Calculated data: surface energy, ionisation energy and band gap of 10 films that contain oxygen. Method: PBE. Program: GPAW.

```
crystal        crystal structure    film  surface energy (J/m²)  ionisation energy (eV)  band gap (eV)
SiO2(0001)                P3_221  18.4 Å                  2.175                   8.397          3.692
MgHf2O5(001)                Cmcm  10.5 Å                  1.792                   5.477          3.537
MgSiO3(11-20)                R-3   9.6 Å                  1.289                   6.687          3.543
Al2CO(11-20)               P-6m2  10.4 Å                  1.245                   5.251          2.337
ZnO(11-20)              wurtzite   6.6 Å                  0.881                   6.126          1.439
HfCdO3(001)                 C2/m  21.2 Å                  0.843                   6.136          2.499
CdSnO3(001)                 C2/m  14.4 Å                  0.842                   7.131          0.921
TiO2(100)               I4_1/amd   5.7 Å                  0.644                   6.896          2.202
Nb2O5(100)                  C2/m  13.0 Å                  0.628                   5.825          1.421
Tl6TeO6(0001)                R-3   7.5 Å                  0.111                   5.511          1.801
```

The highest ionisation energy is that of SiO2(0001), at 8.397 eV. The lowest ionisation energy is that of Al2CO(11-20), at 5.251 eV. Sorting by ionisation energy does not put the surface energy in any clear order. Similar ionisation energy does not mean similar surface energy here. MgHf2O5(001) and Tl6TeO6(0001) have 5.477 eV and 5.511 eV, but 1.792 J/m² and 0.111 J/m².